Below are 10 cadmium-doped crystals that contain arsenic. For each one, the table gives distance to the site's neighbours, change in volume per atom and substitution energy. The values come from PET-OMAD-S calculations in UPET 0.3.1.

| crystal | crystal structure | defect | mean distance to neighbours (Å) | change in volume (%) | substitution energy (eV) |
|---|---|---|---|---|---|
| GaB2As3 | P3m1 | Cd-doped, cell of 48 atoms | 2.4744 | 3.1 | 1.14 |
| AlAs | rock salt | Cd-doped, cell of 32 atoms | 2.7347 | 1.4 | 0.76 |
| GaAs | zinc blende | Cd-doped, cell of 32 atoms | 2.5771 | 1.3 | 0.91 |
| Ga3Sb2As | P3m1 | Cd-doped, cell of 24 atoms | 2.6835 | 1.2 | 0.81 |
| GaInAs2 | R3m | Cd-doped, cell of 28 atoms | 2.6298 | 1.1 | 0.59 |
| AlGaSbAs | Cm | Cd-doped, cell of 32 atoms | 2.6690 | 1.0 | 0.61 |
| AlGaIn2Sb3As | Amm2 | Cd-doped, cell of 32 atoms | 2.7336 | 0.8 | 0.27 |
| AlGaBiAs | R3m | Cd-doped, cell of 28 atoms | 2.7357 | 0.7 | 0.56 |
| InAs | zinc blende | Cd-doped, cell of 32 atoms | 2.6191 | -0.1 | 0.56 |
| AlInSbAs | P3m1 | Cd-doped, cell of 36 atoms | 2.6496 | -0.4 | 0.35 |

Substitution energy and change in volume per atom tend to go together. Where the substitution energy is higher, the change in volume per atom is usually larger too. Compare Cd-doped InAs with Cd-doped AlGaIn2Sb3As. Cd-doped InAs has the higher substitution energy: 0.56 eV against 0.27 eV. Its change in volume per atom is smaller, though: -0.1 % against 0.8 %. Cd-doped GaB2As3 has the largest change in volume per atom, at 3.1 %. Cd-doped AlInSbAs has the smallest, at -0.4 %. Group the crystals. 4 of them contain indium, with a mean change in volume per atom of 0.4 %. The others give a mean of 1.4 %. Two conventions apply. The defects are neutral, and atoms are exchanged with the pure elements.